**Net spin moment per atom, Fermi velocity and density of states near the Fermi level for a set of crystals that contain copper**

Calculations with r2SCAN in VASP gave the net spin moment per atom, Fermi velocity and density of states near the Fermi level of 13 crystals that contain copper, which are listed in the table. The structures used here had first been relaxed with PBE.

| crystal | structure | net moment per atom (μB) | mean Fermi velocity (×10⁵ m/s) | DOS within 0.2 eV of the Fermi level (states/eV per atom) |
|---|---|---|---|---|
| Co3Cu | P-6m2 | 1.342 | 2.92 | 0.89 |
| Co2NiCu | Pmm2 | 1.079 | 3.00 | 0.88 |
| CoCuRu | Imm2 | 0.967 | 3.41 | 0.89 |
| CoCu | P4/nmm | 0.898 | 5.04 | 0.56 |
| CoNiCu | I4mm | 0.823 | 3.72 | 0.73 |
| CoNiCu2 | Pmm2 | 0.585 | 3.73 | 0.66 |
| CoCuC2 | Amm2 | 0.430 | 2.44 | 0.47 |
| CoCuAgSn | F-43m | 0.427 | 7.80 | 0.31 |
| CoCuRu2 | P-6m2 | 0.382 | 4.46 | 0.82 |
| CdCuO2 | R3m | 0.251 | 1.82 | 0.61 |
| TiCoCuPt | P4mm | 0.162 | 4.10 | 0.33 |
| TiCoCuPd | P4mm | 0.152 | 3.94 | 0.33 |
| GaCuO2 | P3m1 | 0.060 | 1.75 | 0.33 |

Co3Cu came out with the largest net spin moment per atom (1.342 μB), while GaCuO2 had the smallest (0.060 μB). In most pairs of crystals, the one with the larger net spin moment per atom also had the higher density of states near the Fermi level. Not every pair followed it. CoCu had a larger net spin moment per atom than CoCuRu2 (0.898 μB against 0.382 μB), but a density of states near the Fermi level of 0.56 states/eV per atom, which was lower than the 0.82 states/eV per atom of CoCuRu2.